## Films that contain silver: mean nearest-neighbour distance and work function

Using VASP 6.6.1 and PBEsol, I worked out the mean nearest-neighbour distance and work function of 13 films that contain silver. The results are gathered in the table.

```
crystal          crystal structure                     film  mean nearest-neighbour distance (Å)  work function (eV)
CdAg(110)                CsCl type                    7.0 Å                                 2.86               4.479
Cu2AgSn(100)                     –   7 Å, Cu at the surface                                 2.69               4.519
CdAg3(0001)               P6_3/mmc                    9.5 Å                                 2.88               4.609
Ag3Au(001)                    Pmmn                   14.9 Å                                 2.83               4.796
CuAgAuSn(11-20)               P3m1                    6.3 Å                                 2.57               4.403
InAgSn(11-20)                 P3m1                    8.4 Å                                 2.83               4.179
NiAg3(110)                  P4/mmm                    8.0 Å                                 2.61               4.546
Ag3Sn(100)                       –   7 Å, Ag at the surface                                 2.91               4.493
TiAg3(111)              Cu3Au type                    7.1 Å                                 2.85               4.293
Ti2Ag2SiGe(100)             Pmn2_1                    3.8 Å                                 2.57               4.191
AgAu3Pd2(100)                 C2/m                    6.9 Å                                 2.80               5.350
LiCdAgSn2(001)                   –  10 Å, Cd at the surface                                 2.77               4.377
Ag2Au3(001)                      –   7 Å, Ag at the surface                                 2.80               4.262
```

There is no obvious pattern connecting the mean nearest-neighbour distance with the work function in this set.